Calculated band gaps of crystals of space group Pmm2 that contain arsenic

Using PySCF at the PBE level, we have calculated the band gaps of 10 crystals of space group Pmm2 that contain arsenic. The results are collected in the table below. Prior to these calculations, all structures were relaxed using PBEsol. Values of the mean atomic mass are derived from the formula rather than from the calculations.

| crystal | mean atomic mass (u) | band gap (eV) |
|---|---|---|
| GaInSbAs | 95 | 0.000 |
| AlGaIn2As2P2 | 67 | 0.681 |
| Al8SbAs7 | 54 | 1.123 |
| Ga4As3P | 67 | 0.746 |
| AlInAsP | 62 | 1.093 |
| Al4As3P | 45 | 1.470 |
| Al8BiAs7 | 59 | 0.695 |
| Al8As7P | 48 | 1.550 |
| Al3InAs2P2 | 51 | 1.251 |
| Ga4BiAs3 | 89 | 0.000 |

In broad terms, the mean atomic mass tends to be lower where the band gap is larger. Comparing Ga4As3P with Al8BiAs7 illustrates a departure from the trend. With a band gap of 0.746 eV against 0.695 eV, Ga4As3P might be expected to follow the pattern, yet its mean atomic mass of 67 u is higher than the 59 u found for Al8BiAs7. Averaged over the 7 crystals that contain aluminium, the band gap is 1.123 eV. For the other crystals the mean is 0.249 eV.

As is typical of PBE, the calculated band gaps are expected to lie below experimental values.